### Formation energy, mean nearest-neighbour distance and minimum direct gap of crystals of three elements from calculation

The table below lists the formation energy, mean nearest-neighbour distance and minimum direct gap of 7 crystals of three elements, calculated at the PBEsol level with the unnamed code.

```
crystal   structure  formation energy (eV/atom)  mean nearest-neighbour distance (Å)  minimum direct gap (eV)
MgCN2      P6_3/mmc                     -0.6615                                 1.47                      3.9
Sc2ReO5        P4/n                     -2.7123                                 1.98                      0.6
Na3SbSe4      I-43m                     -0.7048                                 2.71                      0.9
Ca2GeO4       P-3m1                     -2.4680                                 1.88                      3.6
Ca5ZnO6        Amm2                     -2.6625                                 2.19                      2.4
NbAlO4        P-4m2                     -2.7125                                 1.90                      2.2
LiNbS3          R3c                     -0.9692                                 2.36                      0.7
```

Among the crystals in the table, Na3SbSe4 has the largest mean nearest-neighbour distance (2.71 Å), whereas MgCN2 has the smallest (1.47 Å). Across the table, the mean nearest-neighbour distance generally runs opposite to the minimum direct gap: where the minimum direct gap is larger, the mean nearest-neighbour distance is usually smaller. For Na3SbSe4 and Sc2ReO5 the tendency does not hold. With 0.9 eV, the minimum direct gap of Na3SbSe4 is larger than the 0.6 eV of Sc2ReO5, yet its mean nearest-neighbour distance, 2.71 Å, is larger than 1.98 Å.